Crystals of space group Cmm2: net spin moment per atom and mean nearest-neighbour distance

For 9 crystals of space group Cmm2, the table gives the net spin moment per atom and mean nearest-neighbour distance. These are calculated values, obtained with PBE in Quantum ESPRESSO 7.5. The mean atomic mass is not a calculated result. It follows directly from the chemical formula.

| crystal | net moment per atom (μB) | mean nearest-neighbour distance (Å) | mean atomic mass (u) |
|---|---|---|---|
| HfTiV2Se8 | 0.18 | 2.484 | 80.00 |
| FeCo7 | 1.73 | 2.472 | 58.55 |
| MnCo7 | 1.77 | 2.467 | 58.43 |
| HfTiNb2O8 | 0.16 | 2.031 | 45.01 |
| HfTiTaNbO8 | 0.16 | 2.029 | 52.35 |
| HfTiTa2O8 | 0.16 | 2.020 | 59.69 |
| NbVW2O8 | 0.13 | 1.965 | 53.29 |
| Ti2NbVO8 | 0.17 | 1.950 | 30.63 |
| HfTiV2O8 | 0.17 | 1.895 | 38.02 |

The largest mean nearest-neighbour distance in the table belongs to HfTiV2Se8, at 2.484 Å. At the other end, HfTiV2O8 has the smallest mean nearest-neighbour distance, at 1.895 Å. By and large, the mean atomic mass and the mean nearest-neighbour distance rise together here: where the mean atomic mass is higher, the mean nearest-neighbour distance is usually larger too. HfTiTa2O8 runs against this trend. Its mean atomic mass is higher than that of MnCo7 (59.69 u against 58.43 u), yet its mean nearest-neighbour distance is smaller (2.020 Å against 2.467 Å). Consider HfTiV2O8 1.895 Å, HfTiNb2O8 2.031 Å, HfTiTa2O8 2.020 Å. Only one element differs between neighbours, moving down a group, and the mean nearest-neighbour distance changes direction along the way.